For 16 crystals that contain arsenic, the longitudinal speed of sound and Debye temperature were obtained from MACE-MPA-0 calculations carried out in MACE, and the results are compiled below.

| crystal | longitudinal speed of sound (km/s) | elastic Debye temperature (K) |
|---|---|---|
| B5As2P3 (R3m) | 8.6 | 695 |
| ScAsO4 (Cmmm) | 8.0 | 667 |
| Sc2AsPO8 (I-4m2) | 7.6 | 599 |
| Al2AsP (P-4m2) | 7.0 | 437 |
| Li2ScAsS4 (C2/m) | 5.9 | 432 |
| NbMoAs4 (P2/c) | 5.7 | 406 |
| TiVAs (P4/nmm) | 5.6 | 381 |
| Ga5AsP3N (R3m) | 5.2 | 340 |
| Ga2In3AsN4 (R3m) | 5.0 | 338 |
| GaBSbAs (R3m) | 4.7 | 309 |
| Zn3AsP (Cmme) | 4.2 | 222 |
| AlGa2In2SbAs4 (Cm) | 4.2 | 249 |
| Ga2In4As5P (Cm) | 4.2 | 244 |
| In4As3P (I-42m) | 4.1 | 230 |
| GaInBiAs (Cm) | 3.2 | 168 |
| InBiSbAs (R3m) | 2.8 | 137 |

The Debye temperatures range from 137 K for InBiSbAs to 695 K for B5As2P3. In most cases, the longitudinal speed of sound is higher where the Debye temperature is higher.

An exception is provided by In4As3P and Zn3AsP: In4As3P has the higher Debye temperature (230 K against 222 K), yet its longitudinal speed of sound is lower (4.1 km/s against 4.2 km/s). A mean Debye temperature of 566 K is found for the 3 crystals that contain scandium, and of 320 K for the others.